### Crystals of space group Pm-3n: calculated Poisson's ratio, shear modulus and lattice parameter a

Covered here: 8 crystals of space group Pm-3n, each with its Poisson's ratio, shear modulus and lattice parameter a as calculated by SevenNet-0 in SevenNet 0.13.0.

| crystal | Poisson's ratio | shear modulus (GPa) | a (Å) |
|---|---|---|---|
| Ta3Sb | 0.340 | 78.60 | 5.30 |
| MgZr3 | 0.403 | 15.68 | 5.66 |
| Nb3Sb | 0.329 | 71.12 | 5.31 |
| Nb3Ni | 0.395 | 40.84 | 5.11 |
| Zr3Tl | 0.427 | 14.08 | 5.69 |
| Nb3Co | 0.387 | 49.46 | 5.08 |
| Ta3Au | 0.406 | 40.76 | 5.25 |
| V3Ni | 0.378 | 42.00 | 4.68 |

Among all entries, Zr3Tl shows the highest Poisson's ratio (0.427) and Nb3Sb the lowest (0.329). Poisson's ratio and shear modulus tend to move in opposite directions here: where the Poisson's ratio is higher, the shear modulus is usually lower. Ta3Sb and Nb3Sb run against this tendency: Ta3Sb has the higher Poisson's ratio of the two (0.340 against 0.329), yet its shear modulus is higher (78.60 GPa against 71.12 GPa).